# Computed band gap, mean nearest-neighbour distance and surface energy for a set of films with (10-11) faces

The table lists the calculated band gap, mean nearest-neighbour distance and surface energy of 10 films with (10-11) faces. All values were obtained with r2SCAN+D3(BJ) in the unnamed plane-wave code.

```
crystal         crystal structure    film  band gap (eV)  mean nearest-neighbour distance (Å)  surface energy (J/m²)
Al2O3(10-11)                 R-3c   4.0 Å          4.183                                 1.72                  2.557
Zr3O2(10-11)                 R-3c   9.2 Å          0.000                                 2.18                  2.111
GaInO3(10-11)                 R-3   8.6 Å          1.746                                 1.91                  2.019
ZnGeO3(10-11)                 R-3  12.4 Å          2.452                                 1.84                  1.790
Ca2SF2(10-11)               P-3m1   9.0 Å          1.410                                 2.30                  1.483
MgZn2N2(10-11)              P-3m1  12.8 Å          0.681                                 2.06                  1.432
ThAg2(10-11)               P6/mmm  10.3 Å          0.000                                 2.91                  1.429
Ag(10-11)                P6_3/mmc   9.0 Å          0.000                                 2.84                  1.370
GeO2(10-11)                P3_121   3.4 Å          1.534                                 1.84                  1.264
LiNbO3(10-11)                 R-3  13.0 Å          4.128                                 1.89                  1.073
```

As a tendency, the crystals with the larger mean nearest-neighbour distances have the smaller band gaps. LiNbO3(10-11) and GeO2(10-11) depart from this tendency. The mean nearest-neighbour distance of LiNbO3(10-11) is larger (1.89 Å against 1.84 Å), but its band gap is larger (4.128 eV against 1.534 eV). The mean nearest-neighbour distance of GaInO3(10-11), 1.91 Å, is close to that of LiNbO3(10-11), 1.89 Å. Their band gaps differ clearly: 1.746 eV against 4.128 eV. Of all entries, ThAg2(10-11) has the largest mean nearest-neighbour distance (2.91 Å) and Al2O3(10-11) the smallest mean nearest-neighbour distance (1.72 Å).